**Crystals that contain scandium and their calculated maximum zone-centre phonon frequency without LO shift and formation energy**

We computed the maximum zone-centre phonon frequency without LO shift and formation energy of 8 crystals that contain scandium with r2SCAN in the unnamed plane-wave code. The values are listed below. It should be kept in mind that such calculations cannot tell whether every one of these crystals can actually be made. Some are known only on paper.

| crystal | structure | max. phonon at Γ, no LO shift (cm⁻¹) | formation energy (eV/atom) |
|---|---|---|---|
| Sc2Si | P6_3/mmc | 327.26 | −0.61 |
| ScInO3 | R-3c | 651.83 | −2.70 |
| ScZnCuSe3 | Cm | 292.80 | −1.02 |
| Sc2GaIn2N5 | C2/m | 619.88 | −0.83 |
| ScZn2Au | Heusler | 249.33 | −0.49 |
| LaSc2N3 | P-3m1 | 593.05 | −1.80 |
| Sc5GaN6 | P-6m2 | 705.26 | −1.76 |
| ScNbPb2O6 | P4/mmm | 749.61 | −2.48 |

Looking down the table, one sees that the maximum zone-centre phonon frequency without LO shift mostly runs opposite to the formation energy: crystals with a higher formation energy usually have a lower maximum zone-centre phonon frequency without LO shift. The trend does not hold for Sc2Si and ScZnCuSe3. Although Sc2Si has the higher formation energy of the two (−0.61 eV/atom against −1.02 eV/atom), its maximum zone-centre phonon frequency without LO shift is higher than that of ScZnCuSe3 (327.26 cm⁻¹ against 292.80 cm⁻¹). Of all entries, ScNbPb2O6 shows the highest maximum zone-centre phonon frequency without LO shift, at 749.61 cm⁻¹, while ScZn2Au shows the lowest maximum zone-centre phonon frequency without LO shift, at 249.33 cm⁻¹.